Calculated work function, mean nearest-neighbour distance and band gap for films with (010) faces

Calculated with PBEsol in GPAW: work function, mean nearest-neighbour distance and band gap for 9 films with (010) faces.

\begin{tabular}{lrrrrr}
\hline
crystal & crystal structure & film & work function (eV) & mean nearest-neighbour distance (Å) & band gap (eV) \\
\hline
FeCo(010) & P2\_1/m & 5.9 Å & 4.97 & 2.3848 & 0.00 \\
Co2AsP(010) & Pmn2\_1 & 5.2 Å & 4.89 & 2.2464 & 0.00 \\
Si3Ge3SnC(010) & Cm & 5.8 Å & 4.88 & 2.1834 & 0.00 \\
Ta3As2P(010) & Imm2 & 15.2 Å & 4.75 & 2.5276 & 0.00 \\
CrMo(010) & Cmmm & 8.5 Å & 4.67 & 2.4909 & 0.00 \\
Nb2AsP(010) & Imm2 & 6.8 Å & 4.66 & 2.4936 & 0.00 \\
TaWSi4(010) & Cmmm & 16.0 Å & 4.33 & 2.5812 & 0.00 \\
Sc2Pt3Si2(010) & Pbam & 4.3 Å & 3.86 & 2.5190 & 0.00 \\
Ta4WC5(010) & Immm & 4.4 Å & 3.63 & 2.1356 & 0.00 \\
\hline
\end{tabular}

Here work function says little about mean nearest-neighbour distance. TaWSi4(010) has the largest mean nearest-neighbour distance at 2.5812 Å. Ta4WC5(010) has the smallest mean nearest-neighbour distance at 2.1356 Å.